### Calculated values of birefringence, refractive index and maximum zone-centre phonon frequency without LO shift for crystals of three elements

The birefringence, refractive index and maximum zone-centre phonon frequency without LO shift shown in the table for 8 crystals of three elements are not measured but computed, using r2SCAN+D4 as implemented in the unnamed plane-wave code.

| crystal | birefringence, extraordinary less ordinary index | long-wavelength refractive index | max. phonon at Γ, no LO shift (cm⁻¹) |
|---|---|---|---|
| Cd4SeS3 (P-43m) | 0.000 | 2.4 | 281 |
| Zn4SeS3 (P-43m) | 0.000 | 2.4 | 317 |
| RbZnF3 (cubic perovskite) | 0.000 | 1.5 | 381 |
| RbCdF3 (cubic perovskite) | 0.000 | 1.5 | 429 |
| MgBe2As2 (P-3m1) | 0.017 | 3.1 | 492 |
| Ca2MgO3 (P-3m1) | -0.001 | 1.9 | 574 |
| SrCu2O2 (I4_1/amd) | -0.071 | 2.4 | 614 |
| AlAgO2 (R-3m) | -0.111 | 2.3 | 720 |

A general trend links the two properties, in that a higher maximum zone-centre phonon frequency without LO shift usually comes with a lower birefringence. A counterexample is provided by MgBe2As2, whose maximum zone-centre phonon frequency without LO shift of 492 cm⁻¹ is higher than the 281 cm⁻¹ of Cd4SeS3, while its birefringence (0.017) is nevertheless higher than the 0.000 of Cd4SeS3. Averaged over the 3 crystals that contain oxygen, the maximum zone-centre phonon frequency without LO shift comes to 636 cm⁻¹. The remaining crystals give a mean of 380 cm⁻¹.